Calculated densities of states near the Fermi level of crystals that contain cobalt

The table lists densities of states near the Fermi level for 9 crystals that contain cobalt, calculated with PBE in FLEUR MaX-R8.1. The calculations used structures previously relaxed with PBEsol. Mean atomic masses are taken from the formulas, not from the calculations.

| crystal | DOS within 0.2 eV of the Fermi level (states/eV per atom) | mean atomic mass (u) |
|---|---|---|
| CoNiRuSi6 (Imm2) | 0.35 | 43.0 |
| CoRuSi4 (R-3m) | 0.36 | 45.4 |
| CoNiSiGe (P2_1/m) | 0.36 | 54.6 |
| CoCuSiGe (Pm) | 0.35 | 55.8 |
| Fe2CoNi2 (R-3m) | 1.18 | 57.6 |
| Co2NiPdGe4 (Pm) | 0.41 | 71.7 |
| CoWMoB2 (Cmmm) | 0.64 | 72.1 |
| CoRu (R-3m) | 1.37 | 80.0 |
| CoPt (P4/mmm) | 1.07 | 127.0 |

For the 4 entries that contain silicon, the mean density of states near the Fermi level is 0.35 states/eV per atom, compared with 0.93 states/eV per atom for all other entries. The table shows a tendency for the density of states near the Fermi level to be higher in crystals whose mean atomic mass is higher. The tendency does not hold in every case. Compare CoCuSiGe and CoRuSi4: the former has the higher mean atomic mass (55.8 u against 45.4 u), but its density of states near the Fermi level is lower (0.35 states/eV per atom against 0.36 states/eV per atom).